# Calculated band gap, formation energy and mean nearest-neighbour distance of crystals of space group P-43m

What follows is a set of 10 crystals of space group P-43m, with the band gap, formation energy and mean nearest-neighbour distance of each worked out by calculation with PBE in SIESTA.

```
crystal     band gap (eV)  formation energy (eV/atom)  mean nearest-neighbour distance (Å)
W3SiC4                0.0                       0.438                               1.9552
WSi3C4                0.0                       0.249                               1.9514
Si5C3                 0.0                       0.181                               2.0065
In4As3P               0.0                      -0.241                               2.6418
Sr4GeBr4              0.2                      -1.604                               3.0820
Si5Sn3                0.5                       0.148                               2.5026
Ga4As3P               0.5                      -0.372                               2.4527
Al4As3P               1.4                      -0.545                               2.4433
SiSn3C4               1.6                       0.626                               2.0490
Na3CaBiSe4            1.8                      -0.904                               2.8769
```

On the whole, crystals with a higher formation energy have a smaller mean nearest-neighbour distance, though the rule is not strict. One pair that breaks the pattern is In4As3P and Al4As3P. Although In4As3P has a higher formation energy (-0.241 eV/atom, compared with -0.545 eV/atom for Al4As3P), its mean nearest-neighbour distance is larger (2.6418 Å, compared with 2.4433 Å). The series Al4As3P 2.4433 Å, Ga4As3P 2.4527 Å, In4As3P 2.6418 Å shows the mean nearest-neighbour distance increasing steadily as one element is swapped for the next one down its group. Sr4GeBr4 has the largest mean nearest-neighbour distance in the table, 3.0820 Å, and WSi3C4 the smallest mean nearest-neighbour distance, 1.9514 Å.